This section reports the volume per atom, density and band gap of 16 crystals of two elements. The values were computed at the RPBE+D3 level using VASP. Mean atomic masses are taken from the formula of each crystal.

| crystal | mean atomic mass (u) | volume per atom (Å³) | density (g/cm³) | band gap (eV) |
|---|---|---|---|---|
| LiF (rock salt) | 12.97 | 8.427 | 2.6 | 9.044 |
| LiCl (rock salt) | 21.20 | 17.137 | 2.1 | 6.510 |
| LiCl (NiAs type) | 21.20 | 17.210 | 2.0 | 6.401 |
| LiI (NiAs type) | 66.92 | 27.126 | 4.1 | 4.383 |
| CdCl2 (R-3m) | 61.10 | 26.242 | 3.9 | 3.539 |
| Li2Se (antifluorite) | 30.95 | 17.270 | 3.0 | 3.075 |
| ZnS (zinc blende) | 48.72 | 19.584 | 4.1 | 2.312 |
| SiC (P6_3mc) | 20.05 | 10.430 | 3.2 | 2.236 |
| GaN (zinc blende) | 41.87 | 11.664 | 6.0 | 1.654 |
| In2O3 (R-3) | 55.53 | 14.072 | 6.6 | 1.087 |
| In2O3 (R-3c) | 55.53 | 13.356 | 6.9 | 0.990 |
| Li3Sb (P6_3/mmc) | 35.65 | 19.085 | 3.1 | 0.471 |
| HgS (zinc blende) | 116.33 | 26.326 | 7.3 | 0.000 |
| InSb (zinc blende) | 118.29 | 36.051 | 5.4 | 0.000 |
| HgSe (zinc blende) | 139.78 | 30.157 | 7.7 | 0.000 |
| InAs (zinc blende) | 94.87 | 29.333 | 5.4 | 0.000 |

A larger band gap usually goes together with a lower density in this table. The tendency does not hold for LiI and Li3Sb. Of the two, LiI has the larger band gap, at 4.383 eV compared with 0.471 eV. Its density, however, is higher: 4.1 g/cm³ compared with 3.1 g/cm³. Averaged over the 6 crystals that contain lithium, the band gap is 4.981 eV. The remaining crystals average 1.182 eV. Calculations with RPBE+D3 usually give band gaps smaller than measured.